Results for crystals that contain antimony: volume per atom, density and density of states near the Fermi level

Below are 14 crystals that contain antimony with their volume per atom, density and density of states near the Fermi level. The values come from calculations with PBEsol, run in VASP. The mean atomic mass is not a calculated result. It follows from the formula.

| crystal | volume per atom (Å³) | mean atomic mass (u) | density (g/cm³) | DOS within 0.2 eV of the Fermi level (states/eV per atom) |
|---|---|---|---|---|
| Na2YBiSb (P4/nmm) | 28.6 | 93 | 5.4 | 0.17 |
| Y2GaBSb4 (Pm) | 26.2 | 93 | 5.9 | 0.31 |
| LaZnSb2 (P4/nmm) | 25.1 | 112 | 7.4 | 0.41 |
| In2Sb2As3P (Pmm2) | 22.9 | 91 | 6.6 | 0.28 |
| InGeSbS4 (I-4m2) | 21.7 | 62 | 4.8 | 0.11 |
| Ga2B2Sb3As (Pm) | 21.5 | 75 | 5.8 | 0.15 |
| ScMn2Sb2 (P-3m1) | 21.2 | 80 | 6.2 | 0.79 |
| ZrZn4Sb2P2 (P4/mmm) | 21.1 | 73 | 5.7 | 0.24 |
| Nb3Sb2 (R-3m) | 20.8 | 104 | 8.3 | 0.69 |
| AuPdSiSb (P3m1) | 19.1 | 113 | 9.8 | 0.40 |
| CuAg5Sb2 (Pm) | 18.0 | 106 | 9.8 | 0.24 |
| NiSb (rock salt) | 17.4 | 90 | 8.6 | 0.63 |
| Ga2InSbN2 (Imm2) | 16.9 | 67 | 6.6 | 0.17 |
| SbPO4 (Cmmm) | 10.8 | 36 | 5.6 | 0.07 |

LaZnSb2 and AuPdSiSb nearly match in mean atomic mass, at 112 u and 113 u. They differ clearly in density, at 7.4 g/cm³ and 9.8 g/cm³. Crystals with a higher mean atomic mass mostly have a higher density too.

An exception is Na2YBiSb. It has a higher mean atomic mass than Ga2InSbN2 (93 u and 67 u), yet a lower density (5.4 g/cm³ and 6.6 g/cm³). Although its atoms are heavier, Na2YBiSb is less dense than Ga2InSbN2. The volume per atom decides this. It is 28.6 Å³ for Na2YBiSb and 16.9 Å³ for Ga2InSbN2. Density equals mean atomic mass over volume per atom.